In this round I calculated volume per atom, formation energy and density for 9 crystals that contain platinum using VASP 6.6.1 with rev-vdW-DF2, and I list the values here. Unlike the other columns, the mean atomic mass needs no calculation beyond the formula.

<table>
<tr><th>crystal</th><th>volume per atom (Å³)</th><th>formation energy (eV/atom)</th><th>mean atomic mass (u)</th><th>density (g/cm³)</th></tr>
<tr><td>PtWSnTe6 (P3m1)</td><td>27.52</td><td>-0.038</td><td>140.4</td><td>8.5</td></tr>
<tr><td>Cr2PtTe4Se2 (P3m1)</td><td>23.76</td><td>-0.300</td><td>107.5</td><td>7.5</td></tr>
<tr><td>Pt4Te3Se5 (P3m1)</td><td>22.18</td><td>-0.351</td><td>129.8</td><td>9.7</td></tr>
<tr><td>Pt2Se3S (Cm)</td><td>20.01</td><td>-0.396</td><td>109.9</td><td>9.1</td></tr>
<tr><td>Pt2Se3S (P2_1/m)</td><td>20.02</td><td>-0.397</td><td>109.9</td><td>9.1</td></tr>
<tr><td>PdPt3S8 (R-3m)</td><td>19.81</td><td>-0.424</td><td>79.0</td><td>6.6</td></tr>
<tr><td>TaPtSnS6 (P3m1)</td><td>20.38</td><td>-0.690</td><td>76.3</td><td>6.2</td></tr>
<tr><td>ZrPtSe4 (P-3m1)</td><td>22.94</td><td>-0.871</td><td>100.4</td><td>7.3</td></tr>
<tr><td>CdPtGe2O4 (Cm)</td><td>13.39</td><td>-0.899</td><td>64.6</td><td>8.0</td></tr>
</table>

On the whole, a higher mean atomic mass is mostly found in the crystals whose formation energy is higher. The trend fails for Cr2PtTe4Se2 and Pt2Se3S (Cm). Cr2PtTe4Se2 leads in formation energy, -0.300 eV/atom to -0.396 eV/atom, and yet its mean atomic mass of 107.5 u is lower than the 109.9 u of Pt2Se3S (Cm). Averaged over the 3 crystals that contain tellurium, the formation energy is -0.230 eV/atom. For the rest it is -0.613 eV/atom. PtWSnTe6 comes out with the highest formation energy in the table, -0.038 eV/atom, while the lowest formation energy, -0.899 eV/atom, belongs to CdPtGe2O4.